Calculated mean nearest-neighbour distance, formation energy and density of crystals that contain zinc

Listed are 12 crystals that contain zinc together with their mean nearest-neighbour distance, formation energy and density. The numbers come from calculations with MACE-MPA-0, run in MACE. The mean atomic mass is not a calculated result. It follows directly from the chemical formula.

| crystal | structure | mean nearest-neighbour distance (Å) | mean atomic mass (u) | formation energy (eV/atom) | density (g/cm³) |
|---|---|---|---|---|---|
| MgZn5S6 | P3m1 | 2.36 | 45.3 | -0.9105 | 3.630 |
| K2Zn2O3 | P2_1/c | 2.17 | 36.7 | -1.4791 | 3.887 |
| ZnSiAsP | I2_12_12_1 | 2.34 | 49.8 | -0.2598 | 3.968 |
| ZnCu3S4 | P3m1 | 2.29 | 48.0 | -0.3224 | 4.293 |
| CaZn3Te4 | Amm2 | 2.73 | 93.3 | -0.6382 | 4.426 |
| MgZn2O3 | Cmc2_1 | 1.99 | 33.8 | -1.9705 | 4.559 |
| Zn2SeS | Pmc2_1 | 2.40 | 60.4 | -0.7611 | 4.561 |
| ZnSnAsP | Pmm2 | 2.47 | 72.5 | -0.1922 | 4.860 |
| MgZnCd2Te2Se2 | P1 | 2.62 | 91.0 | -0.6885 | 4.907 |
| ZnGeO3 | R32 | 1.95 | 37.2 | -1.6456 | 6.030 |
| Mg3ZnHg2O6 | C2 | 2.04 | 53.0 | -1.7280 | 6.258 |
| ScZnAuC2 | P-4m2 | 2.26 | 66.3 | 0.7416 | 7.417 |

Looking down the table, you will see that a higher mean atomic mass mostly comes with a larger mean nearest-neighbour distance, although not in every case. The trend does not hold for MgZn5S6 compared with Mg3ZnHg2O6. Although MgZn5S6 has the larger mean nearest-neighbour distance, 2.36 Å against 2.04 Å, its mean atomic mass of 45.3 u is lower than the 53.0 u of Mg3ZnHg2O6. The mean nearest-neighbour distance spans a range from 1.95 Å for ZnGeO3 up to 2.73 Å for CaZn3Te4, which mark the smallest and largest values in the set.